What follows is a table of 13 crystals that contain nitrogen. The volumes per atom in it were calculated at the PBE level with VASP. Keep in mind that the mean atomic mass comes from the formula, not from the calculations.

| crystal | structure | volume per atom (Å³) | mean atomic mass (u) |
|---|---|---|---|
| KNaPbPN | Pmm2 | 27.29 | 63 |
| Ga3AlN4 | Cmmm | 9.43 | 37 |
| Y2Sc3InN6 | Cm | 12.89 | 43 |
| HfW2N3 | P2/m | 10.74 | 98 |
| YFeNi4N8 | F-43m | 10.17 | 35 |
| Y3GaN4 | P3m1 | 16.62 | 49 |
| MnSnN2 | C2/m | 11.90 | 50 |
| HfCrN2 | P-6 | 10.99 | 65 |
| Al3InN4 | Cm | 11.89 | 31 |
| GaInN2 | P6_3mc | 13.10 | 53 |
| GaIn2BN4 | Cm | 12.36 | 46 |
| TaWCN | Pmm2 | 10.81 | 98 |
| WN | C2/m | 11.92 | 99 |

If you compare the volume per atom column with the mean atomic mass column, there is no clear pattern between them in this set.